The table lists bulk modulus, Young's modulus and Poisson's ratio for 12 crystals of space group R3c, calculated with SevenNet-l3i5 in SevenNet 0.13.0.

```
crystal   bulk modulus (GPa)  Young's modulus (GPa)  Poisson's ratio
ZnSiO3                 229.6                    315            0.272
TiAlO3                 209.4                    212            0.331
HfNiO3                 175.4                    188            0.322
CoNiO3                 174.4                    106            0.398
AlInO3                 167.3                    233            0.268
InFeO3                 164.0                    163            0.335
ScInO3                 160.2                    171            0.322
HfZnO3                 146.5                    187            0.288
ZrZnO3                 145.2                    154            0.323
YTiO3                  141.2                    132            0.344
PbGeO3                 132.8                    156            0.304
Na3AsSe3                16.3                     17            0.332
```

CoNiO3 has the highest Poisson's ratio in the table (0.398), AlInO3 the lowest (0.268). Crystals with a higher Young's modulus mostly have a lower Poisson's ratio.

The tendency does not hold for TiAlO3 and PbGeO3. Although the Young's modulus of TiAlO3 (212 GPa) is higher than that of PbGeO3 (156 GPa), its Poisson's ratio (0.331) is higher than that of PbGeO3 (0.304). The mean Poisson's ratio is 0.294 among the 3 crystals that contain zinc and 0.328 among the others.